## Estimated Vickers hardness, lattice parameter a and Debye temperature of crystals of space group P-43m that contain phosphorus

The values in the table are computed ones: the estimated Vickers hardness, lattice parameter a and Debye temperature of 6 crystals of space group P-43m that contain phosphorus, from PBEsol runs in the unnamed code.

```
crystal  estimated Vickers hardness (GPa)   a (Å)  elastic Debye temperature (K)
Al4AsP3                               6.7  5.5201                          483.5
B4PN3                                40.2  3.8743                         1511.6
In4PN3                                6.3  5.2095                          331.4
Al4PN3                               12.4  4.6564                          747.7
Ga4PN3                               12.1  4.7434                          534.3
Al4As3P                               6.2  5.6222                          409.8
```

The Debye temperature spans the range from 331.4 K for In4PN3 to 1511.6 K for B4PN3. Most crystals with a higher Debye temperature also show a higher estimated Vickers hardness, but this holds as a tendency rather than a rule. Compare Al4As3P with In4PN3. Although Al4As3P has a higher Debye temperature (409.8 K versus 331.4 K), its estimated Vickers hardness is lower (6.2 GPa versus 6.3 GPa).